Data set on crystals of two elements: minimum direct gap and density

Listed below are 11 crystals of two elements and their minimum direct gap and density, each computed in VASP with LAK.

| crystal | minimum direct gap (eV) | density (g/cm³) |
|---|---|---|
| OsSi (P2_13) | 0.8 | 13.249 |
| LuN (rock salt) | 1.5 | 11.622 |
| CdO (wurtzite) | 0.3 | 6.222 |
| ZnO (wurtzite) | 1.4 | 5.479 |
| Ge3N4 (P6_3/m) | 2.8 | 5.178 |
| SiGe2 (P-3m1) | 1.2 | 4.204 |
| BaS (rock salt) | 2.9 | 4.145 |
| MgO (rock salt) | 5.9 | 3.605 |
| MgF2 (rutile) | 8.0 | 3.217 |
| TiO2 (P6_3/mmc) | 3.9 | 1.785 |
| MgH2 (rutile) | 5.5 | 1.449 |

When the crystals are compared in pairs, the one with the larger minimum direct gap usually has the lower density. A counterexample is LuN, whose minimum direct gap (1.5 eV) is larger than that of SiGe2 (1.2 eV) but whose density (11.622 g/cm³) is higher than the value for SiGe2 (4.204 g/cm³). The minimum direct gaps range from 0.3 eV for CdO to 8.0 eV for MgF2. A mean minimum direct gap of 6.5 eV is obtained for the 3 crystals that contain magnesium, compared with 1.8 eV for the others.